This table covers 10 crystals that contain scandium. Its columns hold the minimum direct gaps, which we obtain from LDA calculations in ABINIT. Before these calculations, we relax the crystal structures with r2SCAN. Unlike the other columns, the mean atomic mass is not a calculated result but follows from the formula.

| crystal | structure | mean atomic mass (u) | minimum direct gap (eV) |
|---|---|---|---|
| ScInBi2O6 | R3 | 67.4 | 3.194 |
| Sc3InN4 | P4/mmm | 38.2 | 0.259 |
| ScTaO4 | Cmmm | 48.3 | 2.525 |
| Sc2AlGaO6 | Cm | 28.3 | 2.721 |
| YSc2AlN4 | Cm | 32.7 | 1.234 |
| Sc4AlN5 | I4/m | 27.7 | 1.060 |
| Sc2AlInN4 | Cmmm | 36.0 | 0.836 |
| ScInN2 | P4/mmm | 46.9 | 0.729 |
| Sc4InN5 | I4/m | 36.5 | 1.400 |
| ScNb2AlO8 | C222 | 32.1 | 1.866 |

The minimum direct gap ranges from 0.259 eV for Sc3InN4 to 3.194 eV for ScInBi2O6. Knowing the minimum direct gap of a crystal in this table tells us little about its mean atomic mass. On average, the minimum direct gap is 2.577 eV for the 4 crystals that contain oxygen and 0.920 eV for the others. Calculations of this kind do not tell us whether all of these crystals can be made. Some of them exist only on paper.